Computed density, volume per atom, maximum zone-centre phonon frequency without LO shift and minimum optical phonon frequency across crystals that contain palladium

Listed below are the density, volume per atom, maximum zone-centre phonon frequency without LO shift and minimum optical phonon frequency of 13 crystals that contain palladium. The numbers come from calculations with SevenNet-l3i5 as the method and SevenNet 0.13.0 as the code.

```
crystal	structure	density (g/cm³)	volume per atom (Å³)	max. phonon at Γ, no LO shift (cm⁻¹)	min. optical phonon at Γ (cm⁻¹)
NaScPd6O8	Pm-3	7.138	12.132	491	88.36
Li2PdSe2	Immm	4.339	21.298	417	43.80
PdIrSi2	P2_1/m	9.882	14.905	390	46.12
HfPdSi2	Pmma	8.553	16.555	354	59.49
Co2Ni2Pd	R-3m	9.612	11.806	322	71.00
Fe3Co2Pd5	C2/m	9.914	13.693	263	-38.28
NiPd	Pmmn	10.386	13.199	257	109.09
Ni2CuPdSn4	P2/m	8.476	18.664	247	31.67
Pd3Pt3Si2	Pmmm	13.509	14.761	235	-118.29
NiCuAgPd	Cm	9.855	14.176	233	91.10
PdPt2	CdI2 type	17.600	15.617	177	72.34
Cd3HgPd3Sn	Pm	10.616	19.079	162	39.04
MnPdSb	half-Heusler	7.714	20.315	143	125.99
```

Sorting by minimum optical phonon frequency does not put the density values into any recognisable order.

When the table shows a negative phonon frequency, this is an imaginary frequency written in the usual way. It indicates that the structure is not stable in this form.